## Films that contain arsenic: electron affinity, band gap, surface energy and ionisation energy

Calculations with LDA, performed in VASP, provide the electron affinity, band gap, surface energy and ionisation energy of 12 films that contain arsenic, which are shown in the table.

```
crystal,crystal structure,film,electron affinity (eV),band gap (eV),surface energy (J/m²),ionisation energy (eV)
CdHgAsI(11-20),R3m,6.7 Å,4.00,1.47,0.23,5.468
GaInBiAs(11-20),P3m1,8.7 Å,4.10,0.69,0.46,4.789
Ga2InAs3(100),Imm2,8.1 Å,4.20,0.91,0.71,5.111
GaIn2As3(100),I-4m2,8.3 Å,4.25,0.79,0.66,5.039
Al2InSb2As(100),I-4m2,8.6 Å,4.33,0.56,0.64,4.893
GaIn2AsP2(010),Imm2,18.3 Å,4.36,0.77,0.81,5.132
Al3Sb2As(010),Imm2,12.7 Å,4.50,0.58,0.71,5.088
InBAs2(11-20),R3m,7.5 Å,4.57,0.42,0.29,4.996
In3As2N(11-20),P3m1,6.0 Å,4.76,0.32,0.56,5.080
Al2In3AsP4(11-20),R3m,6.1 Å,5.03,0.53,0.85,5.565
LiAsO3(11-20),R-3,7.2 Å,5.05,2.83,1.31,7.876
Al2InAs3(100),I-4m2,6.1 Å,5.14,0.17,0.85,5.308
```

A larger electron affinity usually goes together with a higher surface energy in this table. The comparison of InBAs2(11-20) with Ga2InAs3(100) runs against this pattern. Although InBAs2(11-20) has a larger electron affinity (4.57 eV versus 4.20 eV), its surface energy of 0.29 J/m² is lower than that of Ga2InAs3(100) (0.71 J/m²). In3As2N(11-20) and GaIn2AsP2(010) also do not follow the tendency. Of the two, In3As2N(11-20) has the larger electron affinity, 4.76 eV against 4.36 eV. Its surface energy, however, is lower, at 0.56 J/m² against 0.81 J/m² for GaIn2AsP2(010). Little separates Al2In3AsP4(11-20) and LiAsO3(11-20) in electron affinity (5.03 eV and 5.05 eV), but their surface energy clearly differs, at 0.85 J/m² and 1.31 J/m² respectively.